Table of transverse speed of sound, formation energy and longitudinal speed of sound for crystals of three elements

The 12 crystals of three elements in the table are listed with their transverse speed of sound, formation energy and longitudinal speed of sound. These were obtained from calculations with MACE-MPA-0 in MACE 0.3.16.

\begin{tabular}{lrrrr}
\hline
crystal & structure & transverse speed of sound (km/s) & formation energy (eV/atom) & longitudinal speed of sound (km/s) \\
\hline
Ga3InAs4 & Cm & 2.29 & -0.3055 & 4.2 \\
HfTiS4 & Pc & 2.62 & -1.2699 & 4.7 \\
CoPd2Si6 & Immm & 1.88 & -0.2779 & 5.6 \\
TiVSi & half-Heusler & 1.98 & 0.3368 & 5.7 \\
Mg2Cu3O5 & R3m & 2.23 & -1.4097 & 5.8 \\
Ta3Nb2P5 & Cm & 3.43 & -0.9151 & 6.0 \\
TiCrC & R3m & 3.11 & -0.3604 & 6.4 \\
Ti3V5Cr16 & P-43m & 3.20 & -0.0233 & 6.5 \\
HfCrC2 & R-3m & 3.93 & -0.4002 & 6.8 \\
TiWSi4 & P4/nmm & 4.24 & -0.3839 & 7.1 \\
Al3AsP2 & P3m1 & 3.83 & -0.5797 & 7.3 \\
TiCO4 & F-43m & 3.52 & -2.0785 & 8.9 \\
\hline
\end{tabular}

Highest value of longitudinal speed of sound: TiCO4, 8.9 km/s. Lowest value: Ga3InAs4, 4.2 km/s. In most cases, a crystal whose longitudinal speed of sound is higher also has a higher transverse speed of sound.

CoPd2Si6 and Ga3InAs4 run against this tendency. CoPd2Si6 has the higher longitudinal speed of sound, 5.6 km/s against 4.2 km/s, but its transverse speed of sound, 1.88 km/s, is lower than the 2.29 km/s of Ga3InAs4. Averaged over the 3 crystals that contain carbon, the longitudinal speed of sound is 7.4 km/s. Averaged over the others, it is 5.9 km/s.